Calculated values (r2SCAN, the unnamed code) of the elastic constant C11, formation energy and elastic constant C12 are tabulated for 6 crystals of space group P-43m that contain arsenic.

| crystal | C11 (GPa) | formation energy (eV/atom) | C12 (GPa) |
|---|---|---|---|
| Ge3As4 | 91.4 | -0.011 | 37 |
| Ga4Sb3As | 91.9 | -0.266 | 39 |
| Al4Sb3As | 92.3 | -0.336 | 43 |
| Si3As4 | 111.0 | -0.057 | 43 |
| In4As3P | 86.8 | -0.385 | 47 |
| Al4SbAs3 | 107.3 | -0.512 | 51 |

Where the formation energy is higher, the elastic constant C12 is mostly lower. An exception is Si3As4: its formation energy is higher than that of Ga4Sb3As (-0.057 eV/atom against -0.266 eV/atom), yet its elastic constant C12 is higher (43 GPa against 39 GPa). Split by whether they contain antimony, the crystals give mean formation energies of -0.371 eV/atom (3 crystals) and -0.151 eV/atom (the rest).